# Values of density and volume per atom for crystals of space group I4/mmm that contain gold

The following table covers 9 crystals of space group I4/mmm that contain gold. It shows their calculated density and volume per atom, obtained with PBE in the unnamed code. Keep in mind that the mean atomic mass is fixed by the formula. It is not an outcome of the calculations.

```
crystal   density (g/cm³)  mean atomic mass (u)  volume per atom (Å³)
Cs2Au                4.24                   154                  60.4
Ba2Au                6.28                   157                  41.6
Al3Au                6.91                    69                  16.7
Au2TeS3              7.24                   103                  23.6
NaAu2Pb2             9.15                   166                  30.2
Au2Br                9.96                   158                  26.3
Zn2Au               11.39                   109                  15.9
AuRh2               14.46                   134                  15.4
Au                  18.20                   197                  18.0
```

Compare the columns for volume per atom and density. Where the volume per atom is larger, the density is mostly lower. Not every pair fits. Compare Au2Br (volume per atom 26.3 Å³, density 9.96 g/cm³) with Al3Au (volume per atom 16.7 Å³, density 6.91 g/cm³). The volume per atom is larger for Au2Br, and yet the density is higher.

At first sight it is odd that Au2Br is denser than Al3Au, since it has the larger volume per atom. The mean atomic mass explains it. It is 158 u for Au2Br and 69 u for Al3Au. Because density is mass over volume, this difference outweighs the larger volume. Of all the crystals here, Au has the highest density, with 18.20 g/cm³. The lowest density is found for Cs2Au, with 4.24 g/cm³.